Data set: formation energy and band gap of crystals that contain phosphorus

The table below covers 11 crystals that contain phosphorus and gives the formation energy and band gap of each. LDA calculations in GPAW supply every value.

| crystal | formation energy (eV/atom) | band gap (eV) |
|---|---|---|
| AsP3 (R-3m) | 0.004 | 0.000 |
| In4BiP3 (I-42m) | -0.122 | 0.000 |
| Al2BiP (R-3m) | -0.126 | 0.000 |
| TaNbP2 (P3m1) | -0.162 | 0.000 |
| LaZn3As2P (P-6m2) | -0.218 | 0.000 |
| YZn3As2P (P-6m2) | -0.299 | 0.505 |
| Al3In3SbP5 (Cm) | -0.342 | 1.204 |
| ZnGaPS (R3m) | -0.626 | 1.717 |
| CaPd2P2 (I4/mmm) | -0.942 | 0.000 |
| BaSr3Li4P4 (C2/m) | -1.025 | 0.983 |
| Ba2SbPO6 (Fm-3m) | -2.472 | 1.957 |

Ba2SbPO6 shows the lowest formation energy (-2.472 eV/atom), while AsP3 shows the highest (0.004 eV/atom). A higher formation energy generally goes with a smaller band gap in this table. YZn3As2P breaks the pattern relative to CaPd2P2. Its formation energy is higher (-0.299 eV/atom against -0.942 eV/atom), while its band gap is larger (0.505 eV against 0.000 eV).